## Change in volume per atom and distance to the site's neighbours in a set of point defects in crystals that contain aluminium

The table lists 17 point defects in crystals that contain aluminium. For each, it gives the change in volume per atom and distance to the site's neighbours. All values were calculated with PET-OMAD-S+D3(BJ) in UPET.

```
crystal      crystal structure                                                              defect  change in volume (%)  mean distance to neighbours (Å)
Al5In2Sb6As                 Cm                                          Ga-doped, cell of 28 atoms                 −0.16                             2.62
AlIn5As2N4                  Cm                                          Zn-doped, cell of 36 atoms                  0.28                             2.33
Al4Sb2AsP                P-42m                                          Cd-doped, cell of 32 atoms                  0.88                             2.64
Al2GaN3                   P3m1                                          Cd-doped, cell of 48 atoms                  1.59                             2.12
AlP                zinc blende                                          Zn-doped, cell of 32 atoms                 −0.19                             2.33
Al6InSb7                   R3m                                                            14.3% Si                 −3.27                             2.49
AlInAsP                   P3m1                                          Zn-doped, cell of 36 atoms                 −0.22                             2.42
Al5GaSb6                    Cm                                                            5.56% Te                  0.07                             2.71
Ba3AlAs3                  Cmce                                           K-doped, cell of 28 atoms                 −0.22                             3.39
AlGaPN                    P3m1  Sn-doped, +2% biaxial strain in the (0001) plane, cell of 36 atoms                  0.99                             2.13
AlGa6InN8                P-42m                                                             6.25% C                  0.66                             1.98
Sc7AlN8                   C2/m                                           O-doped, cell of 32 atoms                 −0.20                             2.23
AlGa3P4                  P-42m                   8.33% Si, +2.4% biaxial strain in the (001) plane                 −0.47                             2.28
MgAl2O4                 spinel                                                            12.5% Se                 11.19                             2.35
Al4SbAs2P                   Pm                                                              25% Ge                  0.65                             2.42
AlGa2Sb3                    Pm                                          Pb-doped, cell of 24 atoms                  2.54                             2.85
Al6Sb3As2P                P31m                                                            16.7% Se                 −1.94                             2.52
```

MgAl2O4 with 12.5% Se has the largest change in volume per atom in the table, at 11.19 %. Al6InSb7 with 14.3% Si has the smallest, at −3.27 %. In this set, the change in volume per atom does not follow the distance to the site's neighbours in any clear way. Zn-doped AlP and MgAl2O4 with 12.5% Se have nearly the same distance to the site's neighbours: 2.33 Å and 2.35 Å. Their change in volume per atom differs clearly: −0.19 % and 11.19 %.